# Shear modulus, transverse speed of sound and mean nearest-neighbour distance for a set of crystals that contain silicon

Calculations with PBEsol in VASP were carried out for 9 crystals that contain silicon, and the resulting shear modulus, transverse speed of sound and mean nearest-neighbour distance are collected in the table.

```
crystal             shear modulus (GPa)  transverse speed of sound (km/s)  mean nearest-neighbour distance (Å)
Si3PbC4 (P3m1)                      129                             4.731                                1.915
HfMoSi (Ima2)                       110                             3.238                                2.595
WSi (CsCl type)                      65                             2.266                                2.626
BaSi2 (P-3m1)                        38                             2.961                                2.702
NbW2Si6 (C222)                      163                             4.377                                2.545
NbPdSi (P-62m)                      105                             3.513                                2.501
CaCu2Si2 (Fmmm)                      59                             3.546                                2.509
Be2SiSnSb2As2 (P1)                   41                             2.852                                2.359
Sr3SiS (Imma)                        14                             2.092                                2.916
```

Where a crystal has a higher transverse speed of sound than another, its mean nearest-neighbour distance is in most cases smaller. A counterexample is given by NbW2Si6 and Be2SiSnSb2As2. Although NbW2Si6 has the higher transverse speed of sound (4.377 km/s against 2.852 km/s), a larger mean nearest-neighbour distance is obtained for it (2.545 Å against 2.359 Å). The smallest mean nearest-neighbour distance is obtained for Si3PbC4 (1.915 Å) and the largest mean nearest-neighbour distance for Sr3SiS (2.916 Å).